## Crystals that contain nitrogen: Young's modulus, elastic constant C11 and elastic constant C13

This table holds calculated values of the Young's modulus, elastic constant C11 and elastic constant C13 for 11 crystals that contain nitrogen. The calculations were done in SIESTA 5.4.2 at the WC level.

| crystal | Young's modulus (GPa) | C11 (GPa) | C13 (GPa) |
|---|---|---|---|
| HfN (WC type) | 366.0 | 474.9 | 94 |
| YScN2 (P4/mmm) | 331.0 | 359.4 | 89 |
| Ti2N2O (I4/mmm) | 117.3 | 218.0 | 136 |
| CaMg2N2 (P-3m1) | 180.6 | 211.5 | 51 |
| Sc2GaN3 (I4/mmm) | 351.7 | 417.4 | 132 |
| ScInN2 (P4/mmm) | 297.2 | 376.3 | 123 |
| Zr2N2O (I4/mmm) | 100.9 | 187.8 | 129 |
| MgZrN2 (R-3m) | 321.5 | 433.7 | 67 |
| VN (WC type) | 654.5 | 659.4 | 146 |
| HfCdN2 (I4_1/amd) | 238.1 | 347.0 | 135 |
| MgPbN2 (R-3m) | 232.6 | 292.1 | 52 |

VN has the highest elastic constant C11 of the table, 659.4 GPa. At the other end is Zr2N2O, with 187.8 GPa. Crystals with a higher elastic constant C11 mostly have a higher Young's modulus as well, although this is a tendency rather than a strict rule. Compare Ti2N2O with CaMg2N2. Although the elastic constant C11 of Ti2N2O (218.0 GPa) is higher than that of CaMg2N2 (211.5 GPa), the Young's modulus of Ti2N2O (117.3 GPa) is lower than that of CaMg2N2 (180.6 GPa).